**Maximum atomic spin moment and gap between filled and empty levels for point defects in crystals that contain phosphorus**

For 14 point defects in crystals that contain phosphorus, the table lists maximum atomic spin moment and gap between filled and empty levels as calculated at the HSE06 level in VASP 6.6.1. Before these calculations, I relaxed all structures with PBEsol.

```
crystal      crystal structure                                                                                                     defect  max. spin moment of an atom (μB)  gap between filled and empty levels (eV)
CaFeP2O7                   P-1                                                                  O vacancy (site 7 of 7), cell of 43 atoms                             3.746                                      3.36
AlGaInP3                    Cm  In-on-P antisite (next to 2 Al, 1 Ga and 1 In), +1.6% biaxial strain in the (100) plane, cell of 36 atoms                             0.353                                      0.00
Na3AlP2                   Ibam                                                                               Al vacancy, cell of 23 atoms                             0.299                                      0.34
GaBAsP                     R3m                                      P vacancy, −1.2% biaxial strain in the (0001) plane, cell of 27 atoms                             0.295                                      0.59
InP                   wurtzite                                                                           P interstitial, cell of 37 atoms                             0.174                                      0.85
AlGaSbP                   P3m1                                                                                                   11.1% Hg                             0.172                                      0.00
AlP                   wurtzite                                                                                P vacancy, cell of 35 atoms                             0.137                                      0.00
Al5SbAs3P                   Cm                                                       Al vacancy (next to 2 As and 2 Sb), cell of 29 atoms                             0.128                                      0.00
AlGaPN                    P3m1                                                                                 Pb-doped, cell of 32 atoms                             0.127                                      0.20
Li16TaNbP8O                 R3                                                                 Li vacancy (site 3 of 8), cell of 26 atoms                             0.122                                      0.00
SrLa2P2Cl2                  Cc                                                                 La vacancy (site 2 of 2), cell of 27 atoms                             0.108                                      0.39
Al8Sb3AsP4                 R3m                                                           Al-on-P antisite (site 2 of 2), cell of 32 atoms                             0.000                                      0.00
Al4Ga3As6P                 R3m                                                          As-on-Al antisite (site 1 of 4), cell of 42 atoms                             0.000                                      0.35
Al4As3P                   Pmm2                                Al-on-P antisite, −2.4% biaxial strain in the (001) plane, cell of 32 atoms                             0.000                                      0.40
```

Sorting by maximum atomic spin moment does not bring the gap between filled and empty levels into any clear order.